The lattice parameter a and lattice parameter b of 6 crystals of space group P2/c are shown below. They were computed with SIESTA at the BLYP level.

```
crystal  a (Å)  b (Å)
LuTaO4   5.073  5.850
YTaO4    5.193  5.625
LaTaO4   5.398  5.845
ZrTiO4   5.560  5.577
ScTaO4   4.864  5.816
HfTiO4   5.544  5.556
```

Crystals with a larger lattice parameter b mostly have a smaller lattice parameter a. LuTaO4 goes against this tendency when set beside ScTaO4. Its lattice parameter b is larger (5.850 Å against 5.816 Å). Its lattice parameter a is larger (5.073 Å against 4.864 Å). Down the group, the lattice parameter b changes direction: ScTaO4 5.816 Å, YTaO4 5.625 Å, LaTaO4 5.845 Å.